Calculations with r2SCAN in VASP gave the surface energy, density of states near the Fermi level and work function of the 9 films with (101) faces in this table.

| crystal | crystal structure | film | surface energy (J/m²) | DOS within 0.2 eV of the Fermi level (states/eV per atom) | work function (eV) |
|---|---|---|---|---|---|
| Th2Ag(101) | I4/mcm | 11.3 Å | 1.3 | 1.269 | 3.2 |
| Sc2Sb(101) | P4/nmm | 3.7 Å | 1.5 | 1.716 | 2.3 |
| Th3Ge2(101) | P4/mbm | 3.6 Å | 1.5 | 1.237 | 3.5 |
| WGe2(101) | I4/mmm | 6.1 Å | 1.7 | 0.629 | 4.9 |
| Nb4Sn3(101) | I4/mmm | 7.0 Å | 1.7 | 0.618 | 3.7 |
| Zr2Rh(101) | I4/mcm | 4.2 Å | 1.8 | 1.148 | 3.6 |
| Zr2Fe(101) | I4/mcm | 8.3 Å | 1.9 | 1.129 | 3.7 |
| Ti2MoGe2(101) | P4/mbm | 12.3 Å | 2.2 | 0.587 | 4.0 |
| Al3Ru2(101) | I4/mmm | 9.0 Å | 2.7 | 0.355 | 3.9 |

As a tendency, the work function is smaller where the density of states near the Fermi level is higher. Compare WGe2(101) and Al3Ru2(101): WGe2(101) has the higher density of states near the Fermi level (0.629 states/eV per atom, 0.355 states/eV per atom), but the larger work function (4.9 eV, 3.9 eV). The work function ranges from 2.3 eV for Sc2Sb(101) to 4.9 eV for WGe2(101).